Computed density and mean nearest-neighbour distance across a set of crystals that contain nitrogen

This table reports the density and mean nearest-neighbour distance of 8 crystals that contain nitrogen, calculated with rVV10 using the unnamed code.

| crystal | density (g/cm³) | mean nearest-neighbour distance (Å) |
|---|---|---|
| Se3C4N5 (P-1) | 3.4 | 1.4943 |
| AlN (WC type) | 3.7 | 2.0937 |
| Al3Ga3Sb2N4 (P3m1) | 5.0 | 2.1615 |
| Ga3InSbN3 (P3m1) | 6.1 | 2.1127 |
| B2PN (Imm2) | 2.1 | 1.6225 |
| AuBiNCl (R3m) | 8.6 | 2.3539 |
| Ga3B5P2N6 (P3m1) | 3.1 | 1.7479 |
| W2N3 (P6_3/mmc) | 11.8 | 2.0734 |

The lowest density is found for B2PN (2.1 g/cm³), the highest density for W2N3 (11.8 g/cm³). There is a general tendency for the density to be higher where the mean nearest-neighbour distance is larger.

One deviation concerns Al3Ga3Sb2N4 and W2N3, where the mean nearest-neighbour distance is larger for Al3Ga3Sb2N4 (2.1615 Å, compared with 2.0734 Å for W2N3) but the density of Al3Ga3Sb2N4 (5.0 g/cm³) is lower than that of W2N3 (11.8 g/cm³). The crystals AlN and W2N3 have almost the same mean nearest-neighbour distance, 2.0937 Å and 2.0734 Å, but clearly different values of density, 3.7 g/cm³ and 11.8 g/cm³.